I calculated the electron affinity, minimum direct gap and ionisation energy of 11 films with (11-20) faces with rSCAN, using GPAW, and the values are collected below. The crystal structures had been relaxed with PBEsol before these calculations.

```json
[
  {"crystal": "InCuTeS(11-20)", "crystal structure": "R3m", "film": "8.4 Å", "electron affinity (eV)": 4.67, "minimum direct gap (eV)": 0.36, "ionisation energy (eV)": 5.03},
  {"crystal": "InN(11-20)", "crystal structure": "wurtzite", "film": "5.3 Å", "electron affinity (eV)": 4.87, "minimum direct gap (eV)": 0.61, "ionisation energy (eV)": 5.48},
  {"crystal": "VInC2(11-20)", "crystal structure": "R3m", "film": "10.2 Å", "electron affinity (eV)": 3.86, "minimum direct gap (eV)": 0.59, "ionisation energy (eV)": 4.28},
  {"crystal": "SiGe(11-20)", "crystal structure": "R-3m", "film": "5.9 Å, H-capped", "electron affinity (eV)": 3.19, "minimum direct gap (eV)": 1.73, "ionisation energy (eV)": 4.92},
  {"crystal": "Ge(11-20)", "crystal structure": "P6_3/mmc", "film": "8.0 Å, H-capped", "electron affinity (eV)": 3.19, "minimum direct gap (eV)": 1.95, "ionisation energy (eV)": 4.88},
  {"crystal": "In2CS(11-20)", "crystal structure": "R3m", "film": "7.6 Å", "electron affinity (eV)": 4.34, "minimum direct gap (eV)": 0.90, "ionisation energy (eV)": 5.12},
  {"crystal": "CsNbF6(11-20)", "crystal structure": "R-3", "film": "8.0 Å", "electron affinity (eV)": 3.99, "minimum direct gap (eV)": 6.16, "ionisation energy (eV)": 10.15},
  {"crystal": "AlP(11-20)", "crystal structure": "wurtzite", "film": "11.6 Å", "electron affinity (eV)": 3.97, "minimum direct gap (eV)": 2.14, "ionisation energy (eV)": 6.11},
  {"crystal": "Zn3Te2S(11-20)", "crystal structure": "P3m1", "film": "4.1 Å", "electron affinity (eV)": 2.86, "minimum direct gap (eV)": 3.01, "ionisation energy (eV)": 5.87},
  {"crystal": "CdSnAs2(11-20)", "crystal structure": "R-3m", "film": "4.0 Å", "electron affinity (eV)": 3.97, "minimum direct gap (eV)": 1.64, "ionisation energy (eV)": 5.33},
  {"crystal": "GaP(11-20)", "crystal structure": "wurtzite", "film": "7.7 Å", "electron affinity (eV)": 3.85, "minimum direct gap (eV)": 2.16, "ionisation energy (eV)": 5.88}
]
```

Most crystals with a higher ionisation energy also have a larger minimum direct gap. This does not hold for InN(11-20) and Ge(11-20). With 5.48 eV against 4.88 eV, InN(11-20) has the higher ionisation energy, yet its minimum direct gap is smaller: 0.61 eV against 1.95 eV. At the top of the range in ionisation energy is CsNbF6(11-20) with 10.15 eV, at the bottom VInC2(11-20) with 4.28 eV.